Below are the surface energy, minimum direct gap and electron affinity of 13 films with (110) faces that contain sulfur, each calculated with r2SCAN using GPAW.

```
crystal,crystal structure,film,surface energy (J/m²),minimum direct gap (eV),electron affinity (eV)
LaSO(110),Cmce,10.7 Å,1.0,2.312,1.6
GaInS3(110),C2/m,11.0 Å,0.7,0.486,5.3
SnS2(110),I-42d,13.6 Å,0.6,1.899,4.9
Li2S(110),antifluorite,10.1 Å,0.6,3.941,1.7
GaCuS2(110),I-42d,11.3 Å,0.6,1.648,3.9
PbS(110),rock salt,10.4 Å,0.5,0.234,4.2
Ga2GeS(110),I-42d,4.0 Å,0.5,1.850,3.6
Zn2CdS3(110),Cmc2_1,11.7 Å,0.5,2.593,3.7
CdS(110),zinc blende,12.4 Å,0.5,1.881,4.4
Ba2S3(110),I4_1md,8.3 Å,0.5,2.432,2.1
HfSnS4(110),Imma,10.4 Å,0.4,1.429,5.0
ZrSnS4(110),Imma,5.1 Å,0.4,1.654,4.7
HgS(110),zinc blende,16.6 Å,0.2,0.570,5.2
```

- For minimum direct gap, the range runs from 0.234 eV for PbS(110) up to 3.941 eV for Li2S(110).
- I see a tendency for a larger minimum direct gap to go with a smaller electron affinity. It is not without exceptions.
- SnS2(110) and GaCuS2(110) do not fit the tendency. With 1.899 eV against 1.648 eV, SnS2(110) has the larger minimum direct gap, while its electron affinity of 4.9 eV is larger than the 3.9 eV of GaCuS2(110).
- A second exception: HfSnS4(110) has the larger minimum direct gap (1.429 eV against 0.234 eV for PbS(110)), yet its electron affinity is larger (5.0 eV against 4.2 eV).